The change in volume per atom and distance to the site's neighbours of sulfur-doped crystals

What follows is a table of change in volume per atom and distance to the site's neighbours for 11 sulfur-doped crystals, all of it calculated with PET-OMat-S in UPET 0.3.1.

| crystal | crystal structure | defect | change in volume (%) | mean distance to neighbours (Å) |
|---|---|---|---|---|
| Fe3N | P6_322 | S-doped, cell of 24 atoms | 4.548 | 2.16 |
| Ga2PN | P3m1 | S-doped, cell of 36 atoms | 3.482 | 2.47 |
| KB6 | Pm-3m | S-doped, cell of 28 atoms | 3.351 | 1.95 |
| InAlN2 | P3m1 | S-doped, cell of 36 atoms | 3.169 | 2.34 |
| MgAl2O4 | spinel | S-doped, cell of 56 atoms | 2.228 | 2.28 |
| CdP2 | I4_122 | S-doped, cell of 24 atoms | 0.719 | 2.18 |
| Ga2AsP | P3m1 | S-doped, cell of 36 atoms | 0.474 | 2.51 |
| CdGeAs2 | I-42d | S-doped, cell of 32 atoms | -0.042 | 2.61 |
| Al3InAs3P | R3m | S-doped, cell of 48 atoms | -0.355 | 2.50 |
| Al7As5P2 | R3m | S-doped, cell of 42 atoms | -0.606 | 2.47 |
| InAgSe2 | I-42d | S-doped, cell of 40 atoms | -0.693 | 2.55 |

As a rule of thumb, the change in volume per atom and the distance to the site's neighbours pull in opposite directions here: where the change in volume per atom is larger, the distance to the site's neighbours tends to be smaller. S-doped Ga2PN and S-doped CdP2 break the pattern. With 3.482 %, S-doped Ga2PN has the larger change in volume per atom (against 0.719 % for S-doped CdP2), while its distance to the site's neighbours of 2.47 Å is larger than the 2.18 Å of S-doped CdP2. Splitting the table in two, I get a mean distance to the site's neighbours of 2.52 Å for the 4 crystals that contain arsenic and of 2.28 Å for the rest. S-doped CdGeAs2 has the largest distance to the site's neighbours here (2.61 Å), while S-doped KB6 sits at the other end with 1.95 Å.